The table below lists change in volume per atom and distance to the site's neighbours for 8 point defects in crystals that contain phosphorus, all calculated with PBEsol in the unnamed code.

```
crystal  crystal structure                      defect  change in volume (%)  mean distance to neighbours (Å)
NbPS4                  I-4  Mo-doped, cell of 48 atoms                -0.340                            2.264
SrCuP             P6_3/mmc  Ge-doped, cell of 24 atoms                 1.595                            2.407
InHgPSe                R3m                      25% Ga                -2.936                            2.435
RuP3                   P-1  Sn-doped, cell of 48 atoms                 1.632                            2.445
GaP               wurtzite                    4.17% Se                 1.037                            2.556
PtSn3P2                 P1                      25% Ge                 1.565                            2.590
Al4AsP3               Amm2  Sn-doped, cell of 48 atoms                 1.535                            2.600
Pd5SnP              P4/mmm  Sb-doped, cell of 28 atoms                 0.238                            2.835
```

Between Mo-doped NbPS4, at 2.264 Å, and Sb-doped Pd5SnP, at 2.835 Å, lie all other distances to the site's neighbours of the table. The distance to the site's neighbours gives little guide to the change in volume per atom here. Close in distance to the site's neighbours at 2.435 Å and 2.445 Å, InHgPSe with 25% Ga and Sn-doped RuP3 stand well apart in change in volume per atom, at -2.936 % and 1.632 %.